For 6 films that contain cadmium we calculated the ionisation energy, electron affinity and band gap with rSCAN, using VASP, and collected the results in the table below. The crystal structures were relaxed beforehand with a different method, r2SCAN.

\begin{tabular}{lrrrrr}
\hline
crystal & crystal structure & film & ionisation energy (eV) & electron affinity (eV) & band gap (eV) \\
\hline
BeCd4Te3Se2(010) & Cm & 8.7 Å & 5.830 & 3.9 & 1.972 \\
CdO(110) & zinc blende & 9.0 Å & 5.876 & 5.1 & 0.742 \\
BaCdAsF(100) & P4/nmm & 4.4 Å & 3.794 & 2.7 & 1.047 \\
CdPbSe2(10-10) & P6\_3mc & 11.0 Å & 5.590 & 3.9 & 1.662 \\
CdCl2(001) & Pnnm & 7.8 Å & 8.139 & 4.7 & 3.442 \\
HgCdTe2(11-20) & P3m1 & 6.9 Å & 5.571 & 3.9 & 1.690 \\
\hline
\end{tabular}

The electron affinity ranges from 2.7 eV for BaCdAsF(100) to 5.1 eV for CdO(110). As a rule, the electron affinity is larger where the ionisation energy is higher. This is a tendency, not a strict law. Compare CdCl2(001) with CdO(110). Although CdCl2(001) has the higher ionisation energy (8.139 eV, against 5.876 eV), its electron affinity of 4.7 eV is smaller than the 5.1 eV of CdO(110). BeCd4Te3Se2(010) and CdO(110) have nearly the same ionisation energy (5.830 eV and 5.876 eV) but clearly different electron affinities: 3.9 eV and 5.1 eV.